The workflow computed minimum direct gaps for 11 crystals of space group P4/nmm. It used WC as the method and Quantum ESPRESSO 7.5 as the program. The results are collected in the following table. The structures used here come from a prior relaxation with PBEsol. The column for mean atomic mass does not come from the calculations. It is derived from the formula of each crystal.

```
crystal      mean atomic mass (u)  minimum direct gap (eV)
NaMgAs                      40.74                     1.00
LaCuSeO                     74.36                     1.46
LaCuSO                      62.63                     1.57
Na2InH4ClO4                 22.02                     3.41
BaIF                        94.41                     3.73
Na2GaH4ClO4                 18.27                     4.17
Na2AlH4ClO4                 14.70                     4.53
Na2ScH4ClO4                 16.20                     4.54
BaBrF                       78.74                     4.65
Na2BH4ClO4                  13.36                     4.69
BaClF                       63.93                     5.22
```

Of all crystals in the table, BaClF has the largest minimum direct gap, with 5.22 eV. NaMgAs has the smallest, with 1.00 eV. The minimum direct gap does not follow the mean atomic mass in any clear way here.